The defect formation energy, outward shift of the neighbours and maximum shift of a host atom below were calculated for 7 phosphorus vacancies with PBE+D3(BJ), using VASP.

```
crystal,crystal structure,defect,defect formation energy (eV),mean outward shift of neighbours (Å),max. shift of a host atom (Å)
Al2GaB3P3N3,P-62m,"P vacancy, cell of 35 atoms",6.15,-0.106,0.11
AlBPN,P-6m2,"P vacancy, cell of 47 atoms",5.72,-0.307,0.31
WMoP2Cl2,P3m1,"P vacancy (next to 3 Mo), cell of 23 atoms",2.55,-0.004,0.12
GaBPN,P-6m2,"P vacancy, cell of 35 atoms",6.35,-0.044,0.05
Pd3P2S8,P-3m1,"P vacancy, cell of 25 atoms",2.71,-0.460,1.55
AlPSe2S2,P-4,"P vacancy, cell of 23 atoms",3.90,-0.367,0.75
P4Te3,R-3m,"P vacancy (6-fold site), cell of 27 atoms",-0.14,-0.084,0.58
```

The outward shift of the neighbours is mostly smaller where the maximum shift of a host atom is larger. Against this tendency, the maximum shift of a host atom of the P vacancy in WMoP2Cl2 exceeds that of the P vacancy in Al2GaB3P3N3 (0.12 Å against 0.11 Å), while its outward shift of the neighbours is larger: -0.004 Å against -0.106 Å. The largest outward shift of the neighbours belongs to the P vacancy in WMoP2Cl2 (-0.004 Å), the smallest to the P vacancy in Pd3P2S8 (-0.460 Å).

The energies given are for neutral defects and for atoms exchanged with the pure elements.